**Calculated work function and density of states near the Fermi level for films that contain molybdenum**

The 8 films that contain molybdenum in the table below are compared by their work function and density of states near the Fermi level. Every entry is a calculated value, obtained with LDA as implemented in CP2K 2026.2. The atomic positions and cell shapes come from a prior relaxation at the PBE level.

| crystal | crystal structure | film | work function (eV) | DOS within 0.2 eV of the Fermi level (states/eV per atom) |
|---|---|---|---|---|
| MoO2(001) | P4_2/mnm | 6.4 Å | 5.14 | 0.28 |
| MoP4(001) | C2/c | 11.0 Å | 5.28 | 0.32 |
| VMoN2(10-10) | P6_3/mmc | 9.7 Å | 5.12 | 0.57 |
| Ni6MoSi6(10-11) | P6/mmm | 11.0 Å | 5.13 | 0.63 |
| TiMoHN(11-20) | R3m | 5.9 Å | 3.75 | 0.72 |
| Ti2MoSi6(001) | C222 | 6.5 Å | 4.00 | 0.89 |
| Ti3Co2Mo(110) | Fmm2 | 4.3 Å | 3.62 | 1.20 |
| TiMo2(010) | Fmmm | 4.6 Å | 4.92 | 1.56 |

- Broadly speaking, work function and density of states near the Fermi level move in opposite directions in this table.
- The tendency does not hold everywhere. For TiMo2(010), the work function is 4.92 eV, above the 3.75 eV of TiMoHN(11-20), but the density of states near the Fermi level of TiMo2(010), 1.56 states/eV per atom, is higher than that of TiMoHN(11-20), 0.72 states/eV per atom.
- Those 4 crystals that contain titanium average 1.09 states/eV per atom in density of states near the Fermi level, while the remaining ones average 0.45 states/eV per atom.